**Comparing gap between filled and empty levels and maximum atomic spin moment across point defects in crystals that contain thorium**

The table gives calculated values for 10 point defects in crystals that contain thorium. It shows the gap between filled and empty levels and maximum atomic spin moment. We used r2SCAN in VASP for all of them.

| crystal | crystal structure | defect | gap between filled and empty levels (eV) | max. spin moment of an atom (μB) |
|---|---|---|---|---|
| ThO2 | Pnma | Th vacancy, cell of 23 atoms | 0.000 | 0.73 |
| Th2BrN2Cl | P2_1/m | S-doped, cell of 24 atoms | 0.000 | 0.30 |
| ThCs2Cl6 | P-3m1 | Cs vacancy, cell of 26 atoms | 0.000 | 0.06 |
| ThNa2F6 | P-62m | Na vacancy, cell of 26 atoms | 0.000 | 0.09 |
| Th2SiGeO8 | I-4m2 | Si vacancy, cell of 47 atoms | 0.124 | 0.77 |
| ThSiO4 | I4_1/amd | Th vacancy, cell of 35 atoms | 0.297 | 0.43 |
| ThCl4 | I4_1/amd | Cl vacancy, cell of 29 atoms | 0.333 | 0.34 |
| ThTi2O6 | C2/c | 25% In | 0.550 | 0.41 |
| ThRbCuS3 | Cmcm | H interstitial, cell of 37 atoms | 0.923 | 0.22 |
| ThHf2O6 | P-31m | 16.7% N | 1.520 | 0.55 |

For these crystals, the maximum atomic spin moment does not follow the gap between filled and empty levels in any clear way.